# Ionisation energy, electron affinity and minimum direct gap across films with (11-20) faces

Here are 8 films with (11-20) faces with their ionisation energy, electron affinity and minimum direct gap. These values come from HSE06 calculations run in VASP 6.6.1. The crystal structures were relaxed beforehand with r2SCAN, not with the method used for these values.

| crystal | crystal structure | film | ionisation energy (eV) | electron affinity (eV) | minimum direct gap (eV) |
|---|---|---|---|---|---|
| MgO(11-20) | wurtzite | 16.5 Å | 6.741 | 2.023 | 4.7 |
| Al2PN(11-20) | R3m | 3.5 Å | 6.463 | 2.840 | 3.8 |
| HgCdTe2(11-20) | P3m1 | 4.6 Å | 5.857 | 3.257 | 2.6 |
| Si(11-20) | R-3 | 7.0 Å, H-capped | 5.237 | 3.320 | 2.1 |
| Al3GaBiAs3(11-20) | R3m | 8.3 Å | 5.165 | 3.804 | 1.7 |
| CdPb4Te4S(11-20) | R3m | 6.6 Å | 4.872 | 4.107 | 0.9 |
| AlGa3InP5(11-20) | R3m | 5.9 Å | 5.894 | 4.702 | 1.3 |
| SrBi2O6(11-20) | P-31m | 8.4 Å | 8.130 | 5.808 | 2.3 |

The largest minimum direct gap in the table belongs to MgO(11-20) (4.7 eV). The smallest belongs to CdPb4Te4S(11-20) (0.9 eV). As a rough rule, crystals with a larger electron affinity here tend to have a smaller minimum direct gap, though not in every case. SrBi2O6(11-20) and Al3GaBiAs3(11-20) go against the trend. The electron affinity is larger for SrBi2O6(11-20) (5.808 eV versus 3.804 eV), but the minimum direct gap of SrBi2O6(11-20) (2.3 eV) is larger than that of Al3GaBiAs3(11-20) (1.7 eV).